### Computed net spin moment per atom and band gap of crystals that contain manganese

We run LDA+U calculations in GPAW on 6 crystals that contain manganese and collect their net spin moment per atom and band gap in the table below. We take the crystal structures as relaxed beforehand with rev-vdW-DF2, and compute everything here on top of them.

```
crystal,structure,net moment per atom (μB),band gap (eV)
MnSeO4,Pnma,0.83,0.9
TiMnPbO4,I4mm,0.45,0.0
MnPTe3,C2/m,0.02,0.0
MnPSe3,C2/m,0.00,1.2
MnPO3,C2/m,0.00,2.8
MnPS3,C2/m,0.00,1.9
```

The band gap decreases all the way along this series, where only one element moves down its group: MnPO3 2.8 eV, MnPS3 1.9 eV, MnPSe3 1.2 eV, MnPTe3 0.0 eV. The table shows a clear tendency. Crystals whose net spin moment per atom is larger mostly have a band gap that is smaller. Not every pair follows it. MnSeO4 has a net spin moment per atom of 0.83 μB and MnPTe3 one of 0.02 μB, but the band gap of MnSeO4 is 0.9 eV, which is larger than the 0.0 eV of MnPTe3.